**Mean nearest-neighbour distance and energy above the bulk of single layers that contain sulfur**

The mean nearest-neighbour distance and energy above the bulk of 17 single layers that contain sulfur are given in the table. All of them were obtained from calculations with PET-OMat-S+D3(BJ) in UPET.

```
crystal     mean nearest-neighbour distance (Å)  energy above the bulk (J/m²)
ZnPS3                                      2.14                          0.31
ScTaS6                                     2.29                          0.52
ZrS3                                       2.34                          0.38
Ga6SeS5                                    2.36                          0.29
Pt4SeS7                                    2.40                          0.61
AlInS3                                     2.40                          0.33
Pt2Sn2SeS7                                 2.46                          0.37
Pt3Se5S                                    2.47                          0.68
Hf3TiS8                                    2.49                          0.42
Hf2TiSnS8                                  2.49                          0.39
TiSn2S6                                    2.50                          0.35
ZrS2                                       2.58                          0.41
As2Te2S                                    2.75                          0.43
BiSbS2I2                                   2.75                          0.43
Sb4Te3S3                                   2.78                          0.40
BiSb3Te3S3                                 2.85                          0.40
Bi4Se5S                                    2.88                          0.34
```

The mean nearest-neighbour distance is largest for Bi4Se5S (2.88 Å) and smallest for ZnPS3 (2.14 Å). I could not find any clear connection between the mean nearest-neighbour distance and the energy above the bulk in these crystals. With a mean nearest-neighbour distance of 2.47 Å, Pt3Se5S is very close to Hf3TiS8 at 2.49 Å. Even so, the energy above the bulk of Pt3Se5S is 0.68 J/m², clearly apart from the 0.42 J/m² of Hf3TiS8.